## Films that contain aluminium: electron affinity, band gap and ionisation energy

We calculated the electron affinity, band gap and ionisation energy of 13 films that contain aluminium with HSE06@PBE, using GPAW. The results are listed below. Structure relaxation was done separately, with r2SCAN, before these runs.

```
crystal          crystal structure    film  electron affinity (eV)  band gap (eV)  ionisation energy (eV)
AlB2N3(010)                     Cc   8.0 Å                    2.39          3.745                     6.1
Al2O3(001)                    C2/m  10.9 Å                    3.19          4.700                     7.9
AlInSbP(11-20)                 R3m   4.3 Å                    3.38          2.304                     5.7
TaAlO4(001)                   P2/c   4.9 Å                    3.38          4.590                     8.0
AlAs(110)              zinc blende   4.0 Å                    3.40          2.716                     6.1
Al4SbAs3(010)                   Cm   4.1 Å                    3.41          2.505                     5.9
GaAlP2(11-20)                 P3m1   3.8 Å                    3.47          2.890                     6.4
Ga3AlAs4(11-20)               P3m1   8.0 Å                    3.54          2.091                     5.6
Al2SbP(11-20)                 P3m1  14.3 Å                    3.74          1.288                     5.0
InAlSb2(11-20)                 R3m  11.2 Å                    3.85          1.113                     5.0
AlIn2As3(010)                 Imm2  18.9 Å                    3.93          1.333                     5.3
AlGa2P3(100)                    C2  11.6 Å                    3.98          1.904                     5.9
AlAgO2(010)                 Pna2_1   6.9 Å                    4.73          2.379                     7.1
```

Compared pair by pair, the crystal whose band gap is larger usually has the smaller electron affinity. AlAgO2(010) and Al2SbP(11-20) run counter to this tendency. The band gap of AlAgO2(010) (2.379 eV) exceeds that of Al2SbP(11-20) (1.288 eV), whereas the electron affinity of AlAgO2(010) (4.73 eV) is larger than that of Al2SbP(11-20) (3.74 eV). The electron affinity ranges from 2.39 eV for AlB2N3(010) to 4.73 eV for AlAgO2(010).